## Crystals that contain vanadium: maximum atomic spin moment and density of states near the Fermi level

The table below lists the maximum atomic spin moment and density of states near the Fermi level of 7 crystals that contain vanadium, calculated with LDA in GPAW. The crystal structures were relaxed beforehand with another method, r2SCAN+D3(BJ).

```json
[
  {"crystal": "VSe2", "structure": "CdI2 type", "max. spin moment of an atom (μB)": 0.56, "DOS within 0.2 eV of the Fermi level (states/eV per atom)": 0.8},
  {"crystal": "VPt2Te3Se3", "structure": "P3m1", "max. spin moment of an atom (μB)": 1.55, "DOS within 0.2 eV of the Fermi level (states/eV per atom)": 0.5},
  {"crystal": "VP2S6", "structure": "R3", "max. spin moment of an atom (μB)": 1.04, "DOS within 0.2 eV of the Fermi level (states/eV per atom)": 0.6},
  {"crystal": "VSnSe2S2", "structure": "P3m1", "max. spin moment of an atom (μB)": 1.07, "DOS within 0.2 eV of the Fermi level (states/eV per atom)": 0.4},
  {"crystal": "VClO", "structure": "Pmmn", "max. spin moment of an atom (μB)": 1.80, "DOS within 0.2 eV of the Fermi level (states/eV per atom)": 1.0},
  {"crystal": "VSnSe2S2", "structure": "Pm", "max. spin moment of an atom (μB)": 0.72, "DOS within 0.2 eV of the Fermi level (states/eV per atom)": 0.5},
  {"crystal": "VPtTe4", "structure": "P2/m", "max. spin moment of an atom (μB)": 1.47, "DOS within 0.2 eV of the Fermi level (states/eV per atom)": 0.7}
]
```

In this table, maximum atomic spin moment and density of states near the Fermi level show no clear relation. VClO has the largest maximum atomic spin moment, 1.80 μB, and VSe2 the smallest, 0.56 μB. Averaged over the 4 crystals that contain selenium, the maximum atomic spin moment is 0.98 μB. The remaining crystals average 1.44 μB.